Values of density, lattice parameter b and formation energy in crystals of space group Immm that contain nitrogen

Here are 8 crystals of space group Immm that contain nitrogen with their density, lattice parameter b and formation energy. The values were calculated with PBE, using Quantum ESPRESSO.

```
crystal    density (g/cm³)   b (Å)  formation energy (eV/atom)
Sc3In2N5             5.970  4.5936                      -0.998
Sc2AlN3              4.159  4.4592                      -1.583
Sc2InN3              5.696  4.5800                      -1.139
ZrHf4N5             12.306  4.5528                      -1.735
Hf2TiN3             11.127  4.4612                      -1.717
Y2ScIn2N5            6.476  4.7812                      -0.931
Sc2GaN3              5.085  4.5077                      -1.229
HfTi4N5              7.250  4.3218                      -1.720
```

Y2ScIn2N5 has the largest lattice parameter b in the table, at 4.7812 Å. The smallest lattice parameter b belongs to HfTi4N5, at 4.3218 Å. As a rough guide, the crystals whose lattice parameter b is larger are mostly also the ones whose formation energy is higher.

The tendency does not hold for ZrHf4N5 and Sc2AlN3. Although ZrHf4N5 has a larger lattice parameter b (4.5528 Å against 4.4592 Å), its formation energy (-1.735 eV/atom) is lower than that of Sc2AlN3 (-1.583 eV/atom). Look at Sc2AlN3 4.4592 Å, Sc2GaN3 4.5077 Å, Sc2InN3 4.5800 Å, where just one element goes down the periodic table within its group. The lattice parameter b increases throughout.